The table below lists the formation energy and density of 8 crystals that contain cobalt, calculated with PBE in VASP 6.6.1.

```
crystal       structure  formation energy (eV/atom)  density (g/cm³)
Al5CoNiPt2Ru       Amm2                      −0.792            9.244
CoAgO2             R-3m                      −0.675            7.529
Ti3CoPd2Ge3        Amm2                      −0.641            7.699
CoPt3Si4           I4mm                      −0.552           11.254
Fe3Co2Ni7          Pmmm                      −0.073            8.706
VCo4Mo             C2/m                      −0.015            8.993
CoRh             P4/nmm                       0.058           10.671
CdCoC2S6            R-3                       0.077            3.709
```

In this table, the density and the formation energy show no clear relationship. CdCoC2S6 tops the table for formation energy with 0.077 eV/atom, while Al5CoNiPt2Ru comes last with −0.792 eV/atom.